## Calculated density and volume per atom of crystals of space group P4/mmm

For 9 crystals of space group P4/mmm, the density and volume per atom listed here were calculated with PBE, using VASP. Only the mean atomic mass was not calculated, since it follows directly from the formula.

| crystal | mean atomic mass (u) | density (g/cm³) | volume per atom (Å³) |
|---|---|---|---|
| ZrTa2N4 | 72.7 | 10.2 | 11.85 |
| CsRu2 | 111.7 | 8.0 | 23.13 |
| In2Te2O | 100.2 | 6.0 | 27.76 |
| ZnH2I4 | 82.1 | 4.1 | 32.91 |
| SrAuN2 | 78.2 | 9.0 | 14.42 |
| W7Si | 164.4 | 17.4 | 15.71 |
| Na2B5 | 14.3 | 1.0 | 22.75 |
| NaTa | 102.0 | 7.8 | 21.60 |
| AlW3 | 144.6 | 15.1 | 15.89 |

With 32.91 Å³, ZnH2I4 has the largest volume per atom in the table, and ZrTa2N4 has the smallest, at 11.85 Å³. As a rule, the density tends to be lower where the volume per atom is larger. For In2Te2O, the volume per atom of 27.76 Å³ exceeds the 22.75 Å³ of Na2B5, yet its density is higher, 6.0 g/cm³ against 1.0 g/cm³, contrary to the trend. Density is mean atomic mass over volume per atom, so In2Te2O, with heavier atoms on average (100.2 u against 14.3 u), is denser than Na2B5 even though each of its atoms occupies more space. Similar in volume per atom (23.13 Å³ and 22.75 Å³), the crystals CsRu2 and Na2B5 nonetheless differ markedly in density, at 8.0 g/cm³ and 1.0 g/cm³.